# Band gap and volume per atom of crystals of four elements

Below are 12 crystals of four elements with their band gap and volume per atom, each calculated with LAK using VASP.

| crystal | structure | band gap (eV) | volume per atom (Å³) |
|---|---|---|---|
| PdPtIr2Si4 | Pm | 0.0 | 14.901 |
| Na4WMoO8 | F-43m | 4.9 | 13.233 |
| Pd2PtIrSi4 | Pm | 0.0 | 15.132 |
| Nb3Ru2C2N3 | Amm2 | 0.0 | 11.027 |
| W2Mo2Si7Ge | P4mm | 0.0 | 13.749 |
| ZrTiPb2O6 | Imm2 | 2.9 | 13.896 |
| NbCr2MoN2 | P4mm | 0.0 | 11.307 |
| Y3Sc3FeP2 | Amm2 | 0.0 | 21.813 |
| Sr2TiSnO6 | Pmm2 | 2.6 | 13.000 |
| NbCoIrRu | Pmmm | 0.0 | 14.396 |
| RbK2BiCl6 | Fm-3m | 4.3 | 37.931 |
| Li4AlGaRh2 | P-4m2 | 0.0 | 13.630 |

Across these entries, band gap and volume per atom vary without a clear connection.

Whether every crystal listed can be made is not settled by these calculations. Some are known only on paper.